For 11 crystals of space group Cm that contain phosphorus, the volume per atom and density given below were calculated with PBE, using CP2K 2026.2. The mean atomic mass is not a result of the calculations. It follows from the chemical formula.

```
crystal     mean atomic mass (u)  volume per atom (Å³)  density (g/cm³)
TaAsP                       95.6                  17.2              9.2
Zr2Hf4P5C                   88.6                  17.2              8.5
In3SbAsP                    95.4                  30.9              5.1
In5AsP3N                    75.6                  24.8              5.1
Ga8As7P                     69.6                  23.6              4.9
In6AsP5                     76.6                  27.1              4.7
AlGa5P3N3                   42.5                  15.8              4.5
Ga3InP4                     56.0                  22.4              4.2
AlGaPN                      35.4                  15.5              3.8
Al6Sb3AsP2                  55.3                  25.7              3.6
GaAlP2                      39.7                  20.9              3.1
```

The density ranges from 3.1 g/cm³ for GaAlP2 to 9.2 g/cm³ for TaAsP. Crystals with a higher density generally have a higher mean atomic mass as well. Zr2Hf4P5C departs from this tendency: its density is higher than that of In3SbAsP (8.5 g/cm³ against 5.1 g/cm³), yet its mean atomic mass is lower (88.6 u against 95.4 u). Density is the ratio of mean atomic mass to volume per atom, so the larger volume per atom of In3SbAsP (30.9 Å³, against 17.2 Å³ for Zr2Hf4P5C) makes it the less dense crystal in spite of its heavier atoms. The 4 crystals that contain aluminium have a mean density of 3.8 g/cm³, the others a mean of 6.0 g/cm³.